## Computed effective electron mass and band gap for single layers

The effective electron mass and band gap shown here for 14 single layers come from PBE calculations run in VASP 6.6.1.

| crystal | electron mass (mₑ) | band gap (eV) |
|---|---|---|
| Pt3Se5S | 0.32 | 1.4 |
| ZrPt2Se2S4 | 0.78 | 1.2 |
| SnI2 | 0.27 | 2.0 |
| Mo4Te4Se3S | 0.71 | 1.3 |
| W2Se3O | 0.81 | 1.3 |
| Ba5SnO6 | 1.09 | 0.6 |
| SnPb5O6 | 0.49 | 2.2 |
| Mo2Te2SeS | 0.70 | 1.2 |
| Cd2PI | 0.12 | 0.6 |
| MgSnBr6 | 1.10 | 2.1 |
| CaZnH4O4 | 0.61 | 2.8 |
| CuBr | 0.42 | 1.6 |
| BiCl3 | 0.81 | 3.4 |
| GaCuBr4 | 1.10 | 0.4 |

For this set, the band gap and the effective electron mass look largely unrelated.